### The formation energy and mean nearest-neighbour distance of crystals of space group Pmm2 that contain carbon

We calculated the formation energy and mean nearest-neighbour distance of 6 crystals of space group Pmm2 that contain carbon with r2SCAN in VASP, and the results are listed below.

| crystal | formation energy (eV/atom) | mean nearest-neighbour distance (Å) |
|---|---|---|
| Nb3VCN3 | −1.040 | 2.129 |
| Nb3AlCN3 | −0.987 | 2.122 |
| Ta2NbAlCN3 | −0.960 | 2.116 |
| NbGeSnC | 0.496 | 2.254 |
| GeSn6C5 | 0.708 | 2.230 |
| GeSnPb3C3 | 1.056 | 2.330 |

Of all the crystals in the table, GeSnPb3C3 has the highest formation energy at 1.056 eV/atom, while Nb3VCN3 has the lowest formation energy at −1.040 eV/atom. The mean nearest-neighbour distance and the formation energy mostly go up together in this table: a larger mean nearest-neighbour distance usually comes with a higher formation energy. Not every crystal fits, though. Nb3VCN3 has a larger mean nearest-neighbour distance than Ta2NbAlCN3 (2.129 Å against 2.116 Å), yet a lower formation energy (−1.040 eV/atom against −0.960 eV/atom).